**Mean nearest-neighbour distance and density across crystals of space group R3m that contain oxygen**

This table covers 12 crystals of space group R3m that contain oxygen. Its columns give the mean nearest-neighbour distance and density, computed with PET-MAD-S 1.6 using UPET 0.3.1. The mean atomic mass is not a calculated result. It follows directly from the formula.

| crystal | mean nearest-neighbour distance (Å) | mean atomic mass (u) | density (g/cm³) |
|---|---|---|---|
| SrSnO2 | 2.20 | 59.58 | 5.3 |
| CoPdSO | 2.03 | 53.35 | 7.0 |
| InCuO2 | 2.05 | 52.59 | 6.5 |
| CaSnO2 | 2.18 | 47.70 | 4.7 |
| AlInCdO4 | 2.00 | 45.46 | 6.2 |
| ZrGe2SnO6 | 1.99 | 45.12 | 5.3 |
| CaTi2PbO6 | 1.98 | 43.90 | 6.1 |
| NaMoSO | 2.27 | 41.75 | 5.1 |
| ScZnInO4 | 2.03 | 41.31 | 5.5 |
| ScZnGaO4 | 1.97 | 34.87 | 5.1 |
| ScAlO3 | 1.91 | 23.99 | 3.8 |
| Mg3Al2O6 | 1.92 | 20.26 | 3.2 |

In the table, NaMoSO has the largest mean nearest-neighbour distance. That value is 2.27 Å. At the other end sits ScAlO3, with 1.91 Å. The mean nearest-neighbour distance and the mean atomic mass tend to move together. A larger mean nearest-neighbour distance usually comes with a higher mean atomic mass. There can be exceptions. NaMoSO and CoPdSO break the pattern. The mean nearest-neighbour distance of NaMoSO is larger: 2.27 Å against 2.03 Å. But its mean atomic mass is lower: 41.75 u against 53.35 u. One more exception involves ScZnInO4 and ZrGe2SnO6. On mean nearest-neighbour distance, ScZnInO4 is ahead with the larger value: 2.03 Å against 1.99 Å. On mean atomic mass, though, ScZnInO4 comes out lower: 41.31 u against 45.12 u.